Crystals of space group C2/m: band gaps from calculations

For 14 crystals of space group C2/m we calculated the band gaps with HSE06 in VASP 6.6.1, and the table collects the results. Before any of this, the structures had already been relaxed with r2SCAN. The column with the mean atomic mass needs no calculation at all. You can read it off the formula.

```
crystal      mean atomic mass (u)  band gap (eV)
HfPtSn2Se8                 103.56          0.719
ZrHfN2                      74.43          0.000
YCu3Au2O6                   64.12          1.471
BaSbO3                      61.42          1.404
YInN2                       57.94          2.197
LaMg2TaO6                   46.45          4.604
ScInCu2O4                   43.86          2.548
YSc4AlIn2N8                 39.84          2.305
NaCo2AgO4                   39.09          3.363
LuScTi2O7                   38.88          5.406
GeO2                        34.88          4.210
YAl2GaN4                    33.58          3.004
GaCuSiO4                    32.19          1.508
V2ZnO6                      29.25          3.579
```

The band gap and the mean atomic mass mostly pull in opposite directions here. Where the band gap is larger, the mean atomic mass is usually lower. Not every pair fits. For LaMg2TaO6 the band gap is 4.604 eV and for GaCuSiO4 it is 1.508 eV, so LaMg2TaO6 is ahead there. Its mean atomic mass, however, is higher: 46.45 u for LaMg2TaO6, 32.19 u for GaCuSiO4. Of all the crystals here, LuScTi2O7 has the largest band gap, at 5.406 eV, and ZrHfN2 has the smallest, at 0.000 eV.